Calculations with WC in FLEUR were carried out for 9 crystals of space group P4/mmm. The table gives the resulting Fermi velocities. The structures used here are those obtained from a relaxation with PBEsol. The mean atomic mass is not a product of the calculations. It is fixed by the chemical formula.

```
crystal  mean atomic mass (u)  mean Fermi velocity (×10⁵ m/s)
HgSnS2                     96                           8.045
LaZn2Fe                    81                           2.411
InAg2Sn                   112                          11.567
InAu                      156                          12.405
InAu2Sn                   157                          11.106
InCu2Sn                    90                          10.356
Al2CuRu                    55                           6.620
Ti2CuIr                    88                           2.137
TeSe                      103                          13.014
```

On the whole, the mean atomic mass is higher where the Fermi velocity is higher, though the tendency is not strict. TeSe and InAu2Sn run against this tendency. TeSe has the higher Fermi velocity of the two (13.014 ×10⁵ m/s against 11.106 ×10⁵ m/s), yet its mean atomic mass is lower (103 u against 157 u). The highest Fermi velocity in the table belongs to TeSe, at 13.014 ×10⁵ m/s. The lowest belongs to Ti2CuIr, at 2.137 ×10⁵ m/s. For the 4 entries that contain indium, the Fermi velocity averages 11.358 ×10⁵ m/s. The remaining entries average 6.445 ×10⁵ m/s. Along InCu2Sn 10.356 ×10⁵ m/s, InAg2Sn 11.567 ×10⁵ m/s, InAu2Sn 11.106 ×10⁵ m/s, where a single element moves down its group, the Fermi velocity rises at some steps and falls at others.